### Data brief on crystals that contain oxygen: volume per atom, elastic constant C13 and shear modulus

I ran PET-OMAD-S calculations in UPET 0.3.1 on 14 crystals that contain oxygen, and the table below collects their volume per atom, elastic constant C13 and shear modulus.

| crystal | structure | volume per atom (Å³) | C13 (GPa) | shear modulus (GPa) |
|---|---|---|---|---|
| CdO | NiAs type | 13.198 | 94 | 25.46 |
| ZnCdO2 | R3m | 13.813 | 93 | 25.46 |
| RbTlO2 | R-3m | 16.620 | 46 | 29.09 |
| LaVO4 | I4_1/amd | 15.463 | 44 | 30.03 |
| LuBi2ClO4 | P4/mmm | 16.347 | 22 | 46.28 |
| Y2O3 | P-3m1 | 13.234 | 99 | 48.46 |
| InAsO4 | I4_1/a | 11.044 | 107 | 50.24 |
| La3Si2N3O4 | I-4m2 | 11.853 | 124 | 59.00 |
| Li2ZrMoO6 | R3 | 10.634 | 63 | 64.86 |
| Mg6WSO12 | R-3 | 10.161 | 101 | 77.13 |
| MgGeO3 | R-3 | 9.792 | 87 | 94.98 |
| IrO2 | rutile | 10.524 | 203 | 100.25 |
| ZrSiO | P4/nmm | 12.988 | 77 | 110.26 |
| WO2 | rutile | 10.980 | 167 | 134.34 |

Crystals with a higher shear modulus mostly have a smaller volume per atom, though not in every case. Compare ZrSiO with Li2ZrMoO6: ZrSiO has the higher shear modulus (110.26 GPa versus 64.86 GPa), but a volume per atom (12.988 Å³) that is larger than that of Li2ZrMoO6 (10.634 Å³). LuBi2ClO4 compared with CdO is a further case. Its shear modulus is higher (46.28 GPa vs. 25.46 GPa), and its volume per atom is nevertheless larger (16.347 Å³ vs. 13.198 Å³).